# Maximum zone-centre phonon frequency without LO shift, minimum optical phonon frequency and Poisson's ratio of crystals that contain iron

Values of maximum zone-centre phonon frequency without LO shift, minimum optical phonon frequency and Poisson's ratio for 14 crystals that contain iron follow. They were calculated with r2SCAN in the unnamed plane-wave code.

| crystal | max. phonon at Γ, no LO shift (cm⁻¹) | min. optical phonon at Γ (cm⁻¹) | Poisson's ratio |
|---|---|---|---|
| V2AlFe3 (P4/mmm) | 400.24 | 155.27 | 0.245 |
| VFeBi (half-Heusler) | 252.46 | 193.72 | 0.396 |
| FePI (Pmn2_1) | 388.94 | 104.04 | 0.203 |
| Mn2FeP6C6 (P-31m) | 1414.33 | -588.24 | 0.351 |
| Fe6Ge2C (P-62m) | 436.69 | 75.18 | 0.323 |
| AlFeCo2 (Heusler) | 362.45 | 255.40 | 0.254 |
| FeRuSe4 (P2/m) | 299.16 | 140.21 | 0.210 |
| FeTeS (Pmn2_1) | 350.28 | 127.07 | 0.183 |
| FeNiPd2 (P4/mmm) | 235.21 | 131.94 | 0.318 |
| FeRuS4 (P2/m) | 463.01 | 184.16 | 0.196 |
| FeSbI (Pmn2_1) | 255.93 | 96.76 | 0.185 |
| FeAsI (Pmn2_1) | 281.21 | 103.54 | 0.193 |
| Fe7RhRe4Si4 (P-43m) | 336.68 | 53.93 | 0.391 |
| FeAs2 (Pnnm) | 338.09 | 134.75 | 0.171 |

No clear link between Poisson's ratio and minimum optical phonon frequency appears in these data.

In the table, a negative value stands for an imaginary frequency. Such a frequency shows that the structure is unstable in the given form.